## Values of band gap and formation energy for a set of crystals of space group Pm that contain chlorine

Calculated quantities: band gap and formation energy. Set: 8 crystals of space group Pm that contain chlorine. Method: PBE+D3(BJ). Program: GPAW. A note on the mass column. No calculation is needed for it. It comes from the chemical formula alone.

| crystal | band gap (eV) | formation energy (eV/atom) | mean atomic mass (u) |
|---|---|---|---|
| HfTiBrN2Cl | 1.12 | -1.68 | 61.6 |
| Au2PH2Cl | 0.63 | 0.08 | 77.1 |
| VInP2Cl2 | 0.28 | -0.52 | 49.8 |
| Hf2PS2Cl | 0.20 | -1.39 | 81.3 |
| HfSnP2Cl2 | 0.00 | -0.77 | 71.7 |
| ScNbP2Cl2 | 0.00 | -1.12 | 45.1 |
| TaPtAs2Cl2 | 0.00 | -0.45 | 99.5 |
| Ti2Br3Cl3 | 0.00 | -1.59 | 55.2 |

Now compare formation energy and band gap. In this table there is no clear relation between them.

Band gaps calculated with PBE+D3(BJ) are usually smaller than measured ones.